We ran PBEsol calculations in CP2K for 6 point defects in crystals that contain bismuth. The table gives the resulting gap between filled and empty levels and defect formation energy for each of them.

| crystal | crystal structure | defect | gap between filled and empty levels (eV) | defect formation energy (eV) |
|---|---|---|---|---|
| Sc2BiClO4 | P4/mmm | Bi vacancy, cell of 31 atoms | 0.0 | 5.580 |
| YPtBi | R3m | Pt-on-Y antisite, −1.5% biaxial strain in the (111) plane, cell of 24 atoms | 0.0 | 4.584 |
| BiSbTe3 | – | Sb-on-Te antisite (next to 4 Bi and 2 Sb), sheet, cell of 20 atoms | 0.0 | 1.173 |
| Bi2BrClO2 | – | Br-on-Cl antisite, sheet, cell of 24 atoms | 2.6 | 0.263 |
| InBiO3 | R32 | In-on-Bi antisite, cell of 30 atoms | 1.5 | -1.287 |
| AlBiO3 | R3c | Al-on-Bi antisite, cell of 40 atoms | 3.0 | -2.072 |

As a rule, though not without exceptions, a crystal with a higher defect formation energy in this table has a smaller gap between filled and empty levels. An exception to this trend shows up with the Br-on-Cl antisite in Bi2BrClO2 and the In-on-Bi antisite in InBiO3. Although the Br-on-Cl antisite in Bi2BrClO2 has the higher defect formation energy of the two (0.263 eV against -1.287 eV), its gap between filled and empty levels is larger, at 2.6 eV against 1.5 eV. The Bi vacancy in Sc2BiClO4 stands out with the highest defect formation energy in the table (5.580 eV), and the Al-on-Bi antisite in AlBiO3 has the lowest defect formation energy (-2.072 eV). All defects here are neutral. Their energies are for atoms exchanged with the pure elements.